## Computed mean nearest-neighbour distance and minimum direct gap of films with (001) faces

We run GPAW with PBEsol on 12 films with (001) faces and report their calculated mean nearest-neighbour distance and minimum direct gap in the table.

| crystal | crystal structure | film | mean nearest-neighbour distance (Å) | minimum direct gap (eV) |
|---|---|---|---|---|
| BaSe(001) | rock salt | 6.6 Å | 3.171 | 1.98 |
| PbTe(001) | rock salt | 19.3 Å | 3.090 | 0.88 |
| Ba2Cl3F(001) | – | 9 Å, F at the surface | 2.863 | 4.91 |
| AgCl(001) | rock salt | 8.2 Å | 2.698 | 2.49 |
| Na3Li2Cl5(001) | – | 14 Å, Li at the surface | 2.612 | 5.00 |
| NaSi2(001) | P4_132 | 6.4 Å | 2.551 | 0.20 |
| LiCl(001) | rock salt | 12.8 Å | 2.498 | 5.94 |
| MgZnS2(001) | – | 10 Å, Zn at the surface | 2.451 | 1.59 |
| TaCuS3(001) | Pnma | 5.8 Å | 2.254 | 0.35 |
| MgZr2O5(001) | Cmcm | 5.2 Å | 1.927 | 3.82 |
| SrWO4(001) | I4_1/a | 5.9 Å | 1.898 | 4.52 |
| Hf3Si2O10(001) | – | 8 Å, Si at the surface | 1.824 | 3.42 |

The minimum direct gap does not follow the mean nearest-neighbour distance in any clear way here. The mean nearest-neighbour distance reaches its maximum for BaSe(001) (3.171 Å) and its minimum for Hf3Si2O10(001) (1.824 Å).